**Computed values for point defects in crystals that contain germanium: defect formation energy and gap between filled and empty levels**

The table below lists the defect formation energy and gap between filled and empty levels of 7 point defects in crystals that contain germanium, all calculated with rVV10 in VASP.

| crystal | crystal structure | defect | defect formation energy (eV) | gap between filled and empty levels (eV) |
|---|---|---|---|---|
| Ge4SnTe4S | Cm | Ge vacancy (site 3 of 4), cell of 29 atoms | 1.024 | 0.000 |
| GeSnSe2 | Pmc2_1 | Se vacancy (next to 1 Ge and 2 Sn), cell of 31 atoms | 1.951 | 0.582 |
| Ge4Se3S | Pm | Ge-on-S antisite, cell of 32 atoms | 2.346 | 0.295 |
| GeS2 | Ibam | S-on-Ge antisite, −2.4% biaxial strain in the (001) plane, cell of 36 atoms | 3.415 | 1.113 |
| GeSb2Te2S2 | R3m | Sb vacancy (next to 6 Te), cell of 27 atoms | 1.182 | 0.000 |
| Ge3SnSe3S | Pm | S-on-Ge antisite (site 2 of 3), cell of 32 atoms | 1.481 | 0.547 |
| GeBiSbTe4 | R-3m | Ge vacancy (site 2 of 2), cell of 41 atoms | 1.070 | 0.000 |

- It is useful to split the table. The 3 crystals that contain tellurium average 0.000 eV in gap between filled and empty levels, while the others average 0.634 eV.
- A higher defect formation energy mostly goes together with a larger gap between filled and empty levels in this table, although some crystals depart from this.
- The Ge-on-S antisite in Ge4Se3S is an exception: its defect formation energy is higher than that of the Se vacancy in GeSnSe2 (2.346 eV against 1.951 eV), yet its gap between filled and empty levels is smaller, 0.295 eV against 0.582 eV.

Here the defects carry no charge, and atoms added or removed are exchanged with the pure elements.